Below are the gap between filled and empty levels, change in volume per atom and maximum atomic spin moment of 8 point defects in crystals that contain oxygen. All values come from calculations with PBEsol in the unnamed code.

| crystal | crystal structure | defect | gap between filled and empty levels (eV) | change in volume (%) | max. spin moment of an atom (μB) |
|---|---|---|---|---|---|
| SiO2 | I-42d | 12.5% Bi | 0.4 | 6.0 | 0.156 |
| ScAl3O6 | R3 | F-doped, cell of 40 atoms | 0.0 | 1.0 | 0.169 |
| Sr2GeO4 | Ama2 | Y-doped, cell of 28 atoms | 0.3 | 0.7 | 0.179 |
| VTlO3 | Pbcm | N-doped, cell of 40 atoms | 0.4 | −0.4 | 0.311 |
| Sr3V2O8 | R-3m | P-doped, cell of 52 atoms | 0.5 | 3.8 | 0.378 |
| In2O3 | Ia-3 | N-doped, cell of 40 atoms | 0.4 | 0.4 | 0.532 |
| HfO2 | P4_2/nmc | 6.25% V | 0.1 | −0.1 | 0.781 |
| SnO2 | P4_2/mnm | Mn-doped, cell of 24 atoms | 1.2 | −3.1 | 2.557 |

The largest change in volume per atom belongs to SiO2 with 12.5% Bi, at 6.0 %. The smallest change in volume per atom belongs to Mn-doped SnO2, at −3.1 %. Crystals with a larger maximum atomic spin moment tend to have a smaller change in volume per atom, though not without exception. Not every pair follows the tendency. P-doped Sr3V2O8 has the larger maximum atomic spin moment (0.378 μB, compared with 0.179 μB for Y-doped Sr2GeO4), yet its change in volume per atom is larger (3.8 %, compared with 0.7 %).